## Elastic constant C13, elastic constant C12 and maximum zone-centre phonon frequency without LO shift of crystals that contain niobium

Below are the calculated elastic constant C13, elastic constant C12 and maximum zone-centre phonon frequency without LO shift of 9 crystals that contain niobium. The calculations used PET-MAD-S 1.6 as implemented in UPET.

| crystal | structure | C13 (GPa) | C12 (GPa) | max. phonon at Γ, no LO shift (cm⁻¹) |
|---|---|---|---|---|
| TaNb2Mo3 | P4/mmm | 100 | 98.9 | 222 |
| Ta2Nb3P5 | R-3m | 125 | 110.4 | 434 |
| NbP | I4_1md | 115 | 124.1 | 359 |
| NbP | WC type | 120 | 96.0 | 353 |
| TaNb3WC5 | R3m | 206 | 161.1 | 615 |
| TiNbSi2 | P-6m2 | 132 | 140.2 | 416 |
| HfTa2NbC4 | I4/mmm | 80 | 85.6 | 654 |
| Nb3Al2WC2 | P3m1 | 116 | 102.5 | 621 |
| TiNbPtRu | P4mm | 165 | 136.4 | 277 |

Crystals with a higher elastic constant C12 tend to have a higher elastic constant C13 as well, though not in every case. The comparison of NbP (I4_1md) with NbP (WC type) runs against the tendency: the elastic constant C12 of NbP (I4_1md) is higher (124.1 GPa against 96.0 GPa), whereas its elastic constant C13 is lower (115 GPa against 120 GPa). Among these crystals, TaNb3WC5 has the highest elastic constant C12, 161.1 GPa, and HfTa2NbC4 has the lowest, 85.6 GPa.